The mean nearest-neighbour distance and density of crystals of space group Cmmm

Here we turn to 11 crystals of space group Cmmm, whose mean nearest-neighbour distance and density were calculated with PET-OMAD-S. All calculations were made in UPET 0.3.1, and the table below sets out the results.

| crystal | mean nearest-neighbour distance (Å) | density (g/cm³) |
|---|---|---|
| HfTa | 2.92 | 15.53 |
| Al2W | 2.63 | 8.84 |
| Ta3WSe8 | 2.51 | 8.51 |
| VSi | 2.47 | 5.21 |
| Hf4CN3 | 2.25 | 13.77 |
| Sc5InN6 | 2.22 | 5.15 |
| NaSrTa2O6 | 2.13 | 7.50 |
| MgZnF4 | 2.00 | 4.05 |
| TaSbO5 | 1.90 | 4.89 |
| VRuO4 | 1.90 | 6.04 |
| TaVO5 | 1.83 | 4.32 |

As a broad tendency, the crystals with the larger mean nearest-neighbour distance are also those with the higher density, but the tendency admits exceptions. Ta3WSe8 is an exception: its mean nearest-neighbour distance is larger than that of Hf4CN3 (2.51 Å against 2.25 Å), yet its density is lower, 8.51 g/cm³ against 13.77 g/cm³.